## Band gap and lattice parameter b of crystals of space group Cm

Below are band gap and lattice parameter b of 11 crystals of space group Cm. The values come from revPBE+D3 calculations run in SIESTA 5.4.2.

```
crystal        band gap (eV)  b (Å)
Al3GaO6                 3.65  2.943
AlGa3O6                 2.47  3.024
AlInO3                  1.87  3.143
ZnBe2CdSe4              2.21  3.829
ZnBe2CdTeSe3            2.02  3.937
ZnBe2CdTe2Se2           1.64  3.998
ZnBe2CdTe3Se            1.93  4.102
Al2SbP                  0.88  4.123
Al4Sb2AsP               1.00  4.167
ZnBe2CdTe4              2.12  4.169
Al2SbAs                 1.13  4.211
```

Crystals with a larger band gap mostly have a smaller lattice parameter b. Compare ZnBe2CdTe4 and ZnBe2CdTe2Se2: band gap is 2.12 eV and 1.64 eV, lattice parameter b is 4.169 Å and 3.998 Å. So ZnBe2CdTe4 has the larger band gap but the larger lattice parameter b.

Likewise, ZnBe2CdTeSe3 does not follow the tendency when set against AlInO3. Its band gap is larger (2.02 eV compared with 1.87 eV), and still its lattice parameter b is larger (3.937 Å compared with 3.143 Å). Of all entries, Al2SbAs shows the largest lattice parameter b (4.211 Å) and Al3GaO6 the smallest (2.943 Å).